We now look at 6 crystals of space group Im-3m. Their formation energy and mean nearest-neighbour distance, as given below, come from LDA calculations carried out in the unnamed code. The mean atomic mass is not a calculated result. It follows directly from the chemical formula.

| crystal | formation energy (eV/atom) | mean nearest-neighbour distance (Å) | mean atomic mass (u) |
|---|---|---|---|
| V4Co7Ge6 | -0.295 | 2.380 | 62 |
| Ti4Co7Ge6 | -0.631 | 2.412 | 61 |
| Hf4Co7Ge6 | -0.697 | 2.458 | 92 |
| Zr4Co7Ge6 | -0.726 | 2.468 | 71 |
| Mg4AgAu3 | -0.547 | 2.789 | 100 |
| Mg4Ag3Au | -0.366 | 2.796 | 77 |

Mg4Ag3Au has the largest mean nearest-neighbour distance of the table, 2.796 Å. At the other end is V4Co7Ge6, with 2.380 Å. Crystals with a larger mean nearest-neighbour distance mostly have a higher mean atomic mass as well, although this is a tendency rather than a strict rule.

Not every pair follows this. Although Ti4Co7Ge6 has a larger mean nearest-neighbour distance than V4Co7Ge6 (2.412 Å against 2.380 Å), its mean atomic mass is lower (61 u against 62 u). Hf4Co7Ge6 and Zr4Co7Ge6 have nearly the same mean nearest-neighbour distance (2.458 Å and 2.468 Å), yet their values of mean atomic mass differ clearly: 92 u against 71 u. For Ti4Co7Ge6 2.412 Å, Zr4Co7Ge6 2.468 Å, Hf4Co7Ge6 2.458 Å, which differ only in one element from the same group, there is no consistent rise or fall in the mean nearest-neighbour distance.